**Minimum direct gap, electron affinity and ionisation energy in a set of films with (0001) faces that contain germanium**

What follows is a table of 6 films with (0001) faces that contain germanium with their minimum direct gap, electron affinity and ionisation energy. None of the values is measured. All were calculated at the PBEsol level using SIESTA.

```
crystal           crystal structure                    film  minimum direct gap (eV)  electron affinity (eV)  ionisation energy (eV)
GeO2(0001)                   P3_121                  13.3 Å                    3.249                   5.116                   8.184
Ge3N4(0001)                       –   8 Å, N at the surface                    0.694                   5.160                   5.854
Ge15P2N18(0001)                   –   8 Å, P at the surface                    0.985                   4.727                   5.638
Ge15As2N18(0001)                  –  8 Å, As at the surface                    0.970                   4.601                   5.449
Ge15Sb2N18(0001)                  –  8 Å, Sb at the surface                    0.724                   4.292                   5.016
Ge(0001)                   P6_3/mmc        13.4 Å, H-capped                    0.217                   4.039                   4.256
```

As a rule, though not a strict one, the crystals with a larger minimum direct gap are also those with a higher ionisation energy. One exception is Ge15As2N18(0001) compared with Ge3N4(0001). Although the minimum direct gap of Ge15As2N18(0001) is larger, at 0.970 eV against 0.694 eV, its ionisation energy of 5.449 eV is lower than the 5.854 eV of Ge3N4(0001). The minimum direct gap spans from 0.217 eV for Ge(0001) up to 3.249 eV for GeO2(0001).